## Films that contain silicon with their calculated electron affinity, mean nearest-neighbour distance and band gap

Below are 16 films that contain silicon with their electron affinity, mean nearest-neighbour distance and band gap. The values come from r2SCAN calculations run in the unnamed plane-wave code.

| crystal | crystal structure | film | electron affinity (eV) | mean nearest-neighbour distance (Å) | band gap (eV) |
|---|---|---|---|---|---|
| KAgSiO3(001) | C2/c | 5.0 Å | 1.538 | 1.853 | 2.93 |
| Li2SiO3(110) | Cmc2_1 | 4.6 Å | 2.073 | 1.667 | 4.71 |
| Sc2TiSiO7(010) | Cm | 8.7 Å | 2.239 | 1.768 | 4.36 |
| Sr3SiO(001) | Pnma | 3.5 Å | 2.249 | 2.576 | 0.27 |
| CaLi2SiO4(100) | I-42m | 7.5 Å | 2.979 | 1.782 | 4.21 |
| Si2N2O(010) | Cmc2_1 | 8.3 Å | 3.182 | 1.640 | 3.57 |
| Zr2TaSiC4(11-20) | P3m1 | 6.8 Å | 3.184 | 1.995 | 0.22 |
| Th5Si5S4O16(110) | – | 13 Å, S at the surface | 3.665 | 1.826 | 2.54 |
| ZnSiO3(11-20) | R-3 | 7.1 Å | 3.747 | 1.753 | 3.55 |
| CeCo2Si2(100) | I4/mmm | 3.9 Å | 3.884 | 2.176 | 0.23 |
| Cd2SiO4(010) | Pbam | 4.9 Å | 4.066 | 1.896 | 0.79 |
| Ag2SiSe3(100) | Cmc2_1 | 12.0 Å | 4.076 | 2.373 | 1.59 |
| SiO2(0001) | P3_221 | 9.1 Å | 4.261 | 1.583 | 4.45 |
| Cu2SiS3(110) | Cmc2_1 | 5.4 Å | 4.554 | 2.143 | 0.96 |
| SiGeO4(010) | Cmmm | 6.1 Å | 4.986 | 1.769 | 3.34 |
| SnSiO4(010) | Cmmm | 15.9 Å | 5.199 | 1.839 | 2.22 |

Among these crystals, Li2SiO3(110) has the largest band gap (4.71 eV) and Zr2TaSiC4(11-20) the smallest band gap (0.22 eV). The mean nearest-neighbour distance mostly runs against the band gap. A larger band gap usually comes with a smaller mean nearest-neighbour distance. Ag2SiSe3(100) and Zr2TaSiC4(11-20) go against this. Although Ag2SiSe3(100) has the larger band gap of the two (1.59 eV and 0.22 eV), its mean nearest-neighbour distance of 2.373 Å is larger than the 1.995 Å of Zr2TaSiC4(11-20). The 12 crystals that contain oxygen have a mean band gap of 3.08 eV. For the others, the mean is 0.75 eV.